Calculations with PBE in VASP supply the volume per atom and effective electron mass of 10 crystals of space group Pm, and these values make up the table below. Unlike the other columns, the mean atomic mass is not calculated but obtained from the formula of each crystal.

| crystal | volume per atom (Å³) | electron mass (mₑ) | mean atomic mass (u) |
|---|---|---|---|
| MgZnCdHgSe4 | 27.62 | 0.07 | 90 |
| Al5GaSb4As2 | 27.84 | 0.07 | 70 |
| Hf3Ge3N8 | 14.75 | 0.29 | 62 |
| Na2SbH2I | 23.92 | 0.12 | 49 |
| HfGe5N8 | 13.44 | 0.25 | 47 |
| MgZn6CdO8 | 12.91 | 0.15 | 41 |
| SiGeSnN4 | 13.11 | 0.27 | 39 |
| Al4GaInB2P8 | 18.90 | 0.36 | 35 |
| Mg2Al2GaInO8 | 10.96 | 0.30 | 30 |
| AlInB2N4 | 10.48 | 0.32 | 27 |

The largest volume per atom in the table belongs to Al5GaSb4As2 (27.84 Å³), the smallest to AlInB2N4 (10.48 Å³). On the whole, crystals with a higher mean atomic mass also have a larger volume per atom. The tendency does not hold in every case. Compare HfGe5N8 and Al4GaInB2P8: the former has the higher mean atomic mass (47 u against 35 u), but its volume per atom is smaller (13.44 Å³ against 18.90 Å³). If we separate the 4 crystals that contain nitrogen from the rest, we find a mean volume per atom of 12.95 Å³ for them and of 20.36 Å³ for the others.

It should be borne in mind that calculations of this kind do not show whether all of these crystals can be made. Some of them exist only on paper.